### Calculated effective hole mass and effective electron mass of crystals that contain nitrogen

The values in the table below are the effective hole mass and effective electron mass of 11 crystals that contain nitrogen, calculated with SCAN using VASP. For the structures, I took the ones previously relaxed with PBEsol. I included the mean atomic mass, though it comes from the formula alone and not from the calculations.

| crystal | structure | hole mass (mₑ) | mean atomic mass (u) | electron mass (mₑ) |
|---|---|---|---|---|
| Si3N4 | P6_3/m | 1.017 | 20.0 | 0.494 |
| ScInB2N4 | P3m1 | 0.806 | 29.7 | 0.371 |
| Sc5InN6 | C2/m | 0.480 | 35.3 | 0.361 |
| Sc2GaBN4 | P3m1 | 0.611 | 28.3 | 0.310 |
| ScAlGa2N4 | P-42m | 1.579 | 33.4 | 0.270 |
| Zn2SiGeN4 | Pc | 0.717 | 35.9 | 0.261 |
| Ge3N2O3 | Cmc2_1 | 1.012 | 36.7 | 0.212 |
| InBN2 | P3m1 | 0.402 | 38.4 | 0.190 |
| ZrHf2Sn3N8 | C2/m | 0.419 | 65.5 | 0.166 |
| ScInN2 | P-6m2 | 0.607 | 46.9 | 0.134 |
| Ga3InN4 | Pm | 0.388 | 47.5 | 0.133 |

ScAlGa2N4 comes out with the largest effective hole mass in the table (1.579 mₑ), and Ga3InN4 with the smallest effective hole mass (0.388 mₑ). The mean atomic mass tends to move opposite to the effective hole mass, in the sense that crystals whose effective hole mass is larger mostly have a lower mean atomic mass. An example that does not follow the pattern is Ge3N2O3, whose effective hole mass of 1.012 mₑ exceeds the 0.611 mₑ of Sc2GaBN4, while the mean atomic mass of Ge3N2O3 (36.7 u) is higher than that of Sc2GaBN4 (28.3 u). Although the effective hole mass of Sc2GaBN4 (0.611 mₑ) is close to that of ScInN2 (0.607 mₑ), the two crystals are quite far apart in mean atomic mass, with 28.3 u against 46.9 u. Among the crystals that contain indium, of which there are 5, the mean effective hole mass comes to 0.537 mₑ. The other crystals have a mean of 0.892 mₑ.